Calculations with PBE+D3(BJ) in VASP 6.6.1 yield the mean nearest-neighbour distance and work function of 6 sheets that contain nitrogen, which the table collects.

| crystal | form | mean nearest-neighbour distance (Å) | work function (eV) |
|---|---|---|---|
| Bi3N4 | single layer | 2.31 | 6.3 |
| MgSe3N | 2 layers | 2.05 | 5.3 |
| TiIN | single layer | 2.27 | 5.3 |
| NbIN | parallel, I over I | 2.35 | 3.6 |
| TaIN | single layer | 2.36 | 3.5 |
| NiBBiN | single layer | 1.88 | 3.4 |

Of the crystals in the table, Bi3N4 has the largest work function, 6.3 eV, and NiBBiN the smallest work function, 3.4 eV. Between work function and mean nearest-neighbour distance, the values in the table reveal no clear connection.